Crystals of space group P-3m1, calculated longitudinal speed of sound and basal-plane Drude plasma energy

Below are calculated values of the longitudinal speed of sound and basal-plane Drude plasma energy for 11 crystals of space group P-3m1. The method throughout was PBEsol, run in VASP.

| crystal | longitudinal speed of sound (km/s) | basal-plane Drude plasma energy (eV) |
|---|---|---|
| TaNbC2 | 7.026 | 4.4 |
| MgZn2Au3 | 3.514 | 8.4 |
| Hf2AlRu3 | 5.335 | 4.0 |
| AgPdSn2 | 3.731 | 7.5 |
| Ga3Ni2 | 5.479 | 5.9 |
| Ag2AuSn | 3.320 | 8.8 |
| Zn2Cu3Pd | 4.545 | 8.3 |
| CrMoC2 | 9.397 | 4.1 |
| Zr2HfCN2 | 7.294 | 7.0 |
| WMoC2 | 7.605 | 4.3 |
| TaMoC2 | 7.281 | 5.1 |

The highest longitudinal speed of sound in the table belongs to CrMoC2 (9.397 km/s), and the lowest to Ag2AuSn (3.320 km/s). By and large, the basal-plane Drude plasma energy falls as the longitudinal speed of sound rises. Crystals whose longitudinal speed of sound is higher tend to have a basal-plane Drude plasma energy that is lower. Compare Zr2HfCN2 and Hf2AlRu3. Although Zr2HfCN2 has the higher longitudinal speed of sound (7.294 km/s, with 5.335 km/s for Hf2AlRu3), its basal-plane Drude plasma energy is higher, at 7.0 eV against 4.0 eV. The 5 crystals that contain carbon have a mean longitudinal speed of sound of 7.721 km/s, against 4.321 km/s for the others.